### Calculated mean nearest-neighbour distance and density for crystals of two elements

Using VASP 6.6.1 at the optB86b-vdW level, we calculated the mean nearest-neighbour distance and density of 8 crystals of two elements. The values are listed below. The mean atomic mass is determined by the formula and does not depend on the calculations.

| crystal | structure | mean nearest-neighbour distance (Å) | density (g/cm³) | mean atomic mass (u) |
|---|---|---|---|---|
| In2Pt | antifluorite | 2.78 | 10.62 | 141.6 |
| Ir2P | antifluorite | 2.42 | 15.90 | 138.5 |
| SnAs | rock salt | 2.89 | 6.69 | 96.8 |
| SnC | P6_3/mmc | 2.07 | 4.78 | 65.4 |
| ScGa3 | Cu3Au type | 2.89 | 6.20 | 63.5 |
| Co2Ni | P4/nmm | 2.46 | 9.24 | 58.9 |
| CaSi | Cmcm | 2.76 | 2.43 | 34.1 |
| TiAl5 | C2/m | 2.79 | 3.11 | 30.5 |

The mean nearest-neighbour distance hardly distinguishes In2Pt from CaSi, with 2.78 Å against 2.76 Å. The density, by contrast, is 10.62 g/cm³ for In2Pt and 2.43 g/cm³ for CaSi. No clear trend links the mean nearest-neighbour distance to the density in these results.